Calculations with optB88-vdW in CP2K 2026.2 yield the density, mean nearest-neighbour distance and band gap for 13 crystals of space group R-3. These values make up the table. The mean atomic mass is not a result of the calculations. It follows directly from the formula.

```
crystal    density (g/cm³)  mean nearest-neighbour distance (Å)  band gap (eV)  mean atomic mass (u)
CaMgC2O6              2.81                               1.4899            5.2                  18.4
TiZnF6                3.77                               1.9091            4.2                  28.4
CaSnB2O6              4.06                               1.5574            3.7                  27.6
LiNbO3                4.32                               1.9489            3.8                  29.6
TiZnO3                5.05                               1.9141            3.0                  32.2
ZrHf2S6               5.26                               2.5528            1.0                  71.2
MoTe3O12              5.36                               1.9689            1.2                  41.9
La2WS6                5.40                               2.4943            0.0                  72.7
ZnGeO3                5.97                               1.9236            2.0                  37.2
ZnSnO3                6.45                               2.0507            1.2                  46.4
HfSnO3                6.53                               2.1005            2.5                  69.0
Sr2TaBiO6             7.29                               2.1322            2.6                  66.1
ZnPbO3                8.23                               2.0884            0.0                  64.1
```

The density is highest for ZnPbO3 (8.23 g/cm³). It is lowest for CaMgC2O6 (2.81 g/cm³). Where the density is higher, the mean atomic mass is usually higher too. The tendency does not hold for ZnSnO3 and ZrHf2S6. Although the density is higher for ZnSnO3, at 6.45 g/cm³ compared with 5.26 g/cm³, its mean atomic mass of 46.4 u is lower than the 71.2 u of ZrHf2S6. Of the two crystals, ZrHf2S6 has the heavier atoms. It is nonetheless the less dense one. The reason is the volume per atom, which is 22.5 Å³ for ZrHf2S6 and 12.0 Å³ for ZnSnO3. The extra room more than offsets the extra mass. With a density of 5.26 g/cm³, ZrHf2S6 is close to MoTe3O12 at 5.36 g/cm³. Its mean atomic mass of 71.2 u, however, lies well apart from the 41.9 u of MoTe3O12. Consider ZnGeO3 5.97 g/cm³, ZnSnO3 6.45 g/cm³, ZnPbO3 8.23 g/cm³. These crystals differ in a single element from one group, and their density grows with every step down the group.